For this part of the report we calculated the maximum atomic spin moment and density of states near the Fermi level of 8 films with (100) faces using PBEsol in SIESTA 5.4.2, and the results are collected in the table.

| crystal | crystal structure | film | max. spin moment of an atom (μB) | DOS within 0.2 eV of the Fermi level (states/eV per atom) |
|---|---|---|---|---|
| MnFeNi2(100) | I-4m2 | 5.2 Å | 3.9 | 1.059 |
| Mn2CrSe3(100) | Immm | 5.6 Å | 4.3 | 0.680 |
| VO2(100) | rutile | 6.8 Å | 1.4 | 0.401 |
| FeCoB2(100) | Pmn2_1 | 9.0 Å | 2.1 | 0.599 |
| MnFe5(100) | P2/m | 4.8 Å | 2.8 | 0.986 |
| RbMnSb(100) | P4/nmm | 9.2 Å | 3.8 | 0.736 |
| CrO2(100) | P4_2/mnm | 4.4 Å | 2.0 | 0.345 |
| SrMnCuAs2(100) | I-4m2 | 8.1 Å | 4.0 | 0.300 |

Looking at the density of states near the Fermi level, the two ends are MnFeNi2(100) (1.059 states/eV per atom) and SrMnCuAs2(100) (0.300 states/eV per atom). For these crystals, the maximum atomic spin moment does not follow the density of states near the Fermi level in any obvious way.